### Calculated values of elastic constant C44 and shear modulus for crystals that contain palladium

The table lists the elastic constant C44 and shear modulus of 16 crystals that contain palladium, calculated with SevenNet-0 in SevenNet. Mean atomic masses are obtained from the formula and are not results of the calculations. These calculations do not establish that every listed crystal can be made. Some are known only on paper.

<table>
<tr><th>crystal</th><th>structure</th><th>mean atomic mass (u)</th><th>C44 (GPa)</th><th>shear modulus (GPa)</th></tr>
<tr><td>Ca2PdCl2O2</td><td>I4/mmm</td><td>41</td><td>4.99</td><td>16.2</td></tr>
<tr><td>PdTe2</td><td>Pa-3</td><td>121</td><td>6.98</td><td>6.6</td></tr>
<tr><td>PdTe</td><td>NiAs type</td><td>117</td><td>10.67</td><td>6.5</td></tr>
<tr><td>Zr6ZnPd</td><td>Pm-3</td><td>90</td><td>13.99</td><td>16.1</td></tr>
<tr><td>LiY3Zn2Pd2</td><td>R-3m</td><td>77</td><td>19.46</td><td>8.0</td></tr>
<tr><td>Co2PdSi6</td><td>P-3m1</td><td>44</td><td>22.16</td><td>20.2</td></tr>
<tr><td>CoPdGe</td><td>P4/nmm</td><td>79</td><td>24.56</td><td>31.4</td></tr>
<tr><td>Mn3PdN</td><td>Pm-3m</td><td>57</td><td>28.37</td><td>35.8</td></tr>
<tr><td>BePdF6</td><td>R-3</td><td>29</td><td>34.45</td><td>29.8</td></tr>
<tr><td>YbPd5</td><td>P6/mmm</td><td>118</td><td>36.96</td><td>42.1</td></tr>
<tr><td>CdPd</td><td>P4/mmm</td><td>109</td><td>42.45</td><td>19.4</td></tr>
<tr><td>CoNi3Pd4</td><td>R-3m</td><td>83</td><td>45.10</td><td>51.5</td></tr>
<tr><td>ScPd3</td><td>Cu3Au type</td><td>91</td><td>47.21</td><td>40.0</td></tr>
<tr><td>MnFeNiPd</td><td>P4mm</td><td>69</td><td>51.87</td><td>47.8</td></tr>
<tr><td>Co3NiPd4</td><td>R-3m</td><td>83</td><td>52.81</td><td>57.9</td></tr>
<tr><td>Al2PdRu</td><td>P4/mmm</td><td>65</td><td>58.99</td><td>49.5</td></tr>
</table>

- Where the elastic constant C44 is higher, the shear modulus is usually higher too.
- The trend does not hold for CdPd and CoPdGe. Although the elastic constant C44 of CdPd is higher (42.45 GPa compared with 24.56 GPa), its shear modulus is lower, at 19.4 GPa against 31.4 GPa.
- PdTe and Ca2PdCl2O2 likewise do not follow the tendency. The elastic constant C44 is higher for PdTe (10.67 GPa) than for Ca2PdCl2O2 (4.99 GPa), whereas the shear modulus is lower for PdTe (6.5 GPa) than for Ca2PdCl2O2 (16.2 GPa).